## Computed elastic constant C44 and elastic constant C13 for crystals that contain platinum

This table covers 8 crystals that contain platinum. The elastic constant C44 and elastic constant C13 shown for each were computed with PET-OMat-S, and the runs were done in UPET 0.3.1.

```
crystal      structure  C44 (GPa)  C13 (GPa)
Fe6CoPt         P4/mmm      108.5     143.89
Co2NiPt3         P-3m1        0.4     104.74
Fe2Pd3Pt3         P4mm      101.1     140.47
FePt            P4/mmm      191.1     181.64
CuPtIr            P3m1       76.8     152.89
Pt4SiGe         P4/mmm       48.8     136.86
PdPt2Mo3Si3       P3m1        6.3     122.52
Zn3Pt2        P6_3/mmc       32.6     101.64
```

If you sort the crystals by elastic constant C13, the elastic constant C44 mostly increases along with it, though a few crystals break the pattern. The trend does not hold for Co2NiPt3 and Zn3Pt2. With 104.74 GPa against 101.64 GPa, Co2NiPt3 has the higher elastic constant C13, and still its elastic constant C44, at 0.4 GPa, is lower than that of Zn3Pt2, at 32.6 GPa. The elastic constant C44 spans from 0.4 GPa for Co2NiPt3 to 191.1 GPa for FePt. Averaged over the 3 crystals that contain iron, the elastic constant C44 is 133.6 GPa. For the rest of the table it is 33.0 GPa.